The table lists the longitudinal speed of sound, Poisson's ratio and transverse speed of sound of 8 crystals that contain silver, calculated with N12 in VASP 6.6.1. The column of mean atomic mass is taken from the formula alone.

```json
[
  {"crystal": "Ag2HgSnTe3S", "structure": "Cc", "mean atomic mass (u)": 118.74, "longitudinal speed of sound (km/s)": 3.1, "Poisson's ratio": 0.347, "transverse speed of sound (km/s)": 1.482},
  {"crystal": "Ca2InAgSe4", "structure": "I-42m", "mean atomic mass (u)": 77.34, "longitudinal speed of sound (km/s)": 3.3, "Poisson's ratio": 0.438, "transverse speed of sound (km/s)": 1.101},
  {"crystal": "CaMgInAgSe4", "structure": "I-4", "mean atomic mass (u)": 75.37, "longitudinal speed of sound (km/s)": 3.6, "Poisson's ratio": 0.386, "transverse speed of sound (km/s)": 1.552},
  {"crystal": "AlCd2AgSe4", "structure": "I-42m", "mean atomic mass (u)": 84.44, "longitudinal speed of sound (km/s)": 3.8, "Poisson's ratio": 0.345, "transverse speed of sound (km/s)": 1.832},
  {"crystal": "LiGa2AgSe4", "structure": "I-4", "mean atomic mass (u)": 71.27, "longitudinal speed of sound (km/s)": 3.8, "Poisson's ratio": 0.316, "transverse speed of sound (km/s)": 1.961},
  {"crystal": "In3AgP2Te2", "structure": "P-4m2", "mean atomic mass (u)": 96.18, "longitudinal speed of sound (km/s)": 3.8, "Poisson's ratio": 0.322, "transverse speed of sound (km/s)": 1.969},
  {"crystal": "Mg2InAgSe4", "structure": "I-42m", "mean atomic mass (u)": 73.40, "longitudinal speed of sound (km/s)": 3.9, "Poisson's ratio": 0.352, "transverse speed of sound (km/s)": 1.845},
  {"crystal": "AlAgSiS4", "structure": "I-4", "mean atomic mass (u)": 41.60, "longitudinal speed of sound (km/s)": 4.7, "Poisson's ratio": 0.292, "transverse speed of sound (km/s)": 2.528}
]
```

Broadly, transverse speed of sound and Poisson's ratio run opposite, so a higher transverse speed of sound usually means a lower Poisson's ratio. The trend fails for CaMgInAgSe4 against Ag2HgSnTe3S. With the higher transverse speed of sound (1.552 km/s against 1.482 km/s), CaMgInAgSe4 has the higher Poisson's ratio (0.386 against 0.347). Averaged over the 4 crystals that contain indium, the Poisson's ratio is 0.374, against 0.325 for the remainder.